The following table holds calculated change in volume per atom, maximum gap near the Fermi level and distance to the site's neighbours for 14 point defects in crystals that contain silicon. The calculations used r2SCAN and were run in the unnamed plane-wave code.

| crystal | crystal structure | defect | change in volume (%) | max. gap near the Fermi level (eV) | mean distance to neighbours (Å) |
|---|---|---|---|---|---|
| Al2SiGeO7 | Cm | 14.3% F | 29.080 | 3.1 | 1.60 |
| ZnSiN2 | R3m | C-doped, cell of 28 atoms | 0.078 | 1.8 | 1.90 |
| Si7Ge | Cm | 3.57% Al | 0.848 | 0.7 | 2.44 |
| Cu2SiS3 | Cc | V-doped, cell of 36 atoms | 0.708 | 0.8 | 2.26 |
| Si3Ge11 | Cm | Sb-doped, cell of 28 atoms | 2.799 | 0.5 | 2.64 |
| MgCu2SiSe4 | Pmn2_1 | Ge-doped, cell of 32 atoms | 0.782 | 1.0 | 2.39 |
| Si3SnO8 | Immm | Bi-doped, cell of 48 atoms | 2.018 | 2.0 | 2.10 |
| ZrSiO4 | C2 | 16.7% Ga | 2.826 | 3.1 | 1.85 |
| Ba3SiO5 | I4/mcm | B-doped, cell of 72 atoms | −1.038 | 4.1 | 1.51 |
| SiGeO4 | Cmmm | Ag-doped, −1.5% biaxial strain in the (001) plane, cell of 48 atoms | 1.923 | 2.8 | 1.99 |
| Mg2Zn2SiGeS8 | C2/m | Ga-doped, cell of 56 atoms | −0.103 | 0.4 | 2.49 |
| In2Si2O7 | C2/m | Fe-doped, cell of 44 atoms | 1.115 | 1.0 | 1.80 |
| Mg2Si2AsP3 | C2 | 6.67% S | −0.139 | 1.6 | 2.46 |
| CaSiO3 | cubic perovskite | H-doped, cell of 40 atoms | 1.310 | 3.5 | 1.84 |

In most cases, where the maximum gap near the Fermi level is larger, the distance to the site's neighbours is smaller. Compare Ag-doped SiGeO4 and Fe-doped In2Si2O7: the first has the larger maximum gap near the Fermi level, 2.8 eV against 1.0 eV, but its distance to the site's neighbours is larger, 1.99 Å against 1.80 Å.